# Calculated surface energy and band gap of films with (010) faces

Listed are 15 films with (010) faces and their surface energy and band gap. The calculations used r2SCAN and were carried out in the unnamed code.

```
crystal           crystal structure    film  surface energy (J/m²)  band gap (eV)
CsCN(010)                      Amm2  11.5 Å                   0.16            4.9
KCSN(010)                      Pbcm   9.9 Å                   0.21            4.7
ZrGeO4(010)                    Cmmm   6.8 Å                   1.01            2.4
CuPbAsO4(010)                   P-1  11.4 Å                   0.31            2.3
Ga2O3(010)                     Pbcn   5.0 Å                   1.62            1.8
GaIn4Sb3As2(010)                 Cm   4.4 Å                   0.38            1.5
YSc2N3(010)                    C2/m   9.9 Å                   2.33            1.0
Ag2O3(010)                     Fdd2  12.9 Å                   1.25            0.4
Sc4AlInN6(010)                 C2/m   4.7 Å                   3.17            0.0
TiSi2(010)                     Immm  15.4 Å                   1.93            0.0
AlInBi2(010)                   Amm2  12.1 Å                   0.31            0.0
LaAs2(010)                   P2_1/c   6.8 Å                   0.68            0.0
WMo(010)                       Cmmm   4.5 Å                   3.14            0.0
Ti2CN(010)                     C2/m   7.5 Å                   3.40            0.0
Fe6Co5Ni(010)                  Cmmm  11.9 Å                   2.56            0.0
```

Ti2CN(010) has the highest surface energy in the table, 3.40 J/m². The lowest surface energy belongs to CsCN(010), at 0.16 J/m². Crystals with a larger band gap tend to have a lower surface energy.

Compare Ga2O3(010) with AlInBi2(010). With 1.8 eV against 0.0 eV, Ga2O3(010) has the larger band gap. Its surface energy, however, is higher, at 1.62 J/m² against 0.31 J/m². Likewise, YSc2N3(010) has a larger band gap than LaAs2(010) (1.0 eV against 0.0 eV), while its surface energy is higher (2.33 J/m² against 0.68 J/m²). Splitting the table helps here. The 3 crystals that contain arsenic have a mean surface energy of 0.46 J/m², the others one of 1.76 J/m².